# Band gap, electron affinity and ionisation energy for a set of films that contain phosphorus

This table lists 6 films that contain phosphorus with their band gap, electron affinity and ionisation energy. All values were calculated with rSCAN in VASP. The geometries come from an earlier relaxation with PBE.

| crystal | crystal structure | film | band gap (eV) | electron affinity (eV) | ionisation energy (eV) |
|---|---|---|---|---|---|
| GaP(0001) | R-3m | 6.4 Å | 2.024 | 3.07 | 5.09 |
| Al2InAs2P(100) | Imm2 | 8.2 Å | 1.518 | 4.11 | 5.63 |
| AlGaPN(11-20) | P3m1 | 5.3 Å | 1.278 | 4.44 | 5.72 |
| Al2AsP(11-20) | R3m | 9.9 Å | 1.192 | 4.62 | 5.81 |
| Al5As3P2(11-20) | R3m | 4.0 Å | 2.376 | 3.73 | 6.11 |
| AlP(11-20) | wurtzite | 3.9 Å | 2.530 | 3.74 | 6.27 |

Across the table, a smaller band gap is mostly found in crystals whose electron affinity is larger. Against this tendency, AlP(11-20) has a larger electron affinity than GaP(0001) (3.74 eV against 3.07 eV) but a larger band gap (2.530 eV against 2.024 eV). At the top end of the band gap range stands AlP(11-20) with 2.530 eV. The bottom end is Al2AsP(11-20) with 1.192 eV.